Using Elk and PBE+SOC, we obtained the densities of states near the Fermi level of 10 crystals of two elements, listed in the table that follows. Before the calculations reported here, each structure was relaxed with PBEsol. The mean atomic mass is not produced by the calculations but is fixed by the formula.

| crystal | structure | mean atomic mass (u) | DOS within 0.2 eV of the Fermi level (states/eV per atom) |
|---|---|---|---|
| TlBi2 | P6/mmm | 207.4 | 0.493 |
| HfRu | CsCl type | 139.8 | 0.231 |
| Ga2Au | CdI2 type | 112.1 | 0.313 |
| ZrRu | CsCl type | 96.1 | 0.311 |
| Zr3Al | Cu3Au type | 75.2 | 0.721 |
| TiRu | CsCl type | 74.5 | 0.253 |
| CaPd | CsCl type | 73.2 | 0.388 |
| AlPd | CsCl type | 66.7 | 0.317 |
| RuSi | CsCl type | 64.6 | 0.117 |
| Al2Cu | I4/mmm | 39.2 | 0.383 |

The density of states near the Fermi level is highest for Zr3Al (0.721 states/eV per atom) and lowest for RuSi (0.117 states/eV per atom). In this table, the mean atomic mass shows no clear dependence on the density of states near the Fermi level. Going down the group in the series TiRu 0.253 states/eV per atom, ZrRu 0.311 states/eV per atom, HfRu 0.231 states/eV per atom, the density of states near the Fermi level does not change in one direction throughout.